## Values of elastic constant C13, elastic constant C11 and volume per atom for crystals that contain germanium

The table lists the elastic constant C13, elastic constant C11 and volume per atom of 11 crystals that contain germanium, calculated with GFN1-xTB in tblite 0.8.0. Mean atomic mass: computed from the formula, independent of the calculations.

```
crystal            mean atomic mass (u)  C13 (GPa)  C11 (GPa)  volume per atom (Å³)
GeSnC14 (P-42m)                      22      251.8     608.49                  7.30
Ge7C5 (R3)                           47       48.5     232.98                 14.51
Si5Ge3PbC3 (P3m1)                    50       63.4     166.66                 17.71
Si8Ge3Sn (P3m1)                      47       47.2     122.22                 23.30
SiGe11 (P3m1)                        69       39.2     120.91                 24.13
Si6GePb (P3m1)                       56       41.1      99.00                 24.39
Ge3Sn (P-6m2)                        84       43.1      97.80                 26.35
SiGe6Sn3 (R3m)                       82       45.3      96.90                 26.44
GeSn4 (R-3m)                        109       45.8      86.11                 31.83
Ge3C (P-6m2)                         57       51.2      82.54                 18.87
Si2Ge4SnPb (P3m1)                    84       44.0      74.26                 26.87
```

Crystals with a larger volume per atom tend to have a lower elastic constant C13. A deviation: GeSn4 has volume per atom 31.83 Å³ and elastic constant C13 45.8 GPa, while SiGe11 has volume per atom 24.13 Å³ and elastic constant C13 39.2 GPa. Although the volume per atom of GeSn4 is larger, its elastic constant C13 is higher.

The elastic constant C13 ranges from 39.2 GPa for SiGe11 to 251.8 GPa for GeSnC14. Within the table, the 4 crystals that contain carbon show a mean elastic constant C13 of 103.7 GPa, compared with 43.7 GPa for those that do not.